### Crystals that contain titanium, calculated band gaps

The table lists the band gaps of 11 crystals that contain titanium, calculated with HSE06 in Quantum ESPRESSO. The crystal structures were relaxed beforehand with r2SCAN. Mean atomic mass comes from the formula alone, not from the calculations.

| crystal | structure | band gap (eV) | mean atomic mass (u) |
|---|---|---|---|
| Mg2TiSiO6 | R3 | 5.207 | 22.1 |
| Li4ZrTiO6 | C2 | 4.611 | 21.9 |
| Sr2ZrTiO6 | I4/m | 4.209 | 41.0 |
| Li2TiO3 | C2/c | 4.082 | 18.3 |
| TiO2 | Pbca | 3.785 | 26.6 |
| TiO2 | rutile | 3.380 | 26.6 |
| Ca2ZrTiO6 | P4/mmm | 3.167 | 31.5 |
| KBaTiNbO6 | F-43m | 2.986 | 41.3 |
| LaTiNO2 | Pmma | 1.810 | 46.6 |
| LiTiAlPd | F-43m | 1.120 | 47.1 |
| HfTi3S8 | C2/m | 0.374 | 48.2 |

Mean atomic mass and band gap tend to move in opposite directions in this table. The tendency fails for Sr2ZrTiO6 and TiO2 (rutile). Although Sr2ZrTiO6 has the higher mean atomic mass (41.0 u against 26.6 u), its band gap is larger (4.209 eV against 3.380 eV). The trend fails for Mg2TiSiO6 and Li2TiO3 as well: although Mg2TiSiO6 has the higher mean atomic mass of the two (22.1 u, compared with 18.3 u for Li2TiO3), its band gap of 5.207 eV is larger than the 4.082 eV of Li2TiO3. Band gap ranges from 0.374 eV for HfTi3S8 to 5.207 eV for Mg2TiSiO6.

Calculations of this kind do not show whether all of these crystals can be made. Some exist only on paper.